# The mean nearest-neighbour distance and net spin moment per atom of crystals of three elements from calculation

The table lists the calculated mean nearest-neighbour distance and net spin moment per atom of 6 crystals of three elements, obtained with r2SCAN in VASP.

```
crystal   structure  mean nearest-neighbour distance (Å)  net moment per atom (μB)
CoAu3Sn4       P2/m                               2.6698                     0.094
GdRu2Ge2     I4/mmm                               2.5911                     1.437
LuInCo2        Pmma                               2.5688                     0.788
LaGdO3         P3m1                               2.3556                     1.400
CaMn2O4      I4_1/a                               1.9443                     1.143
MnSO4          Cmcm                               1.5770                     0.833
```

The net spin moment per atom and the mean nearest-neighbour distance show no clear relation in this table. CoAu3Sn4 has the largest mean nearest-neighbour distance in the table (2.6698 Å), and MnSO4 has the smallest mean nearest-neighbour distance (1.5770 Å).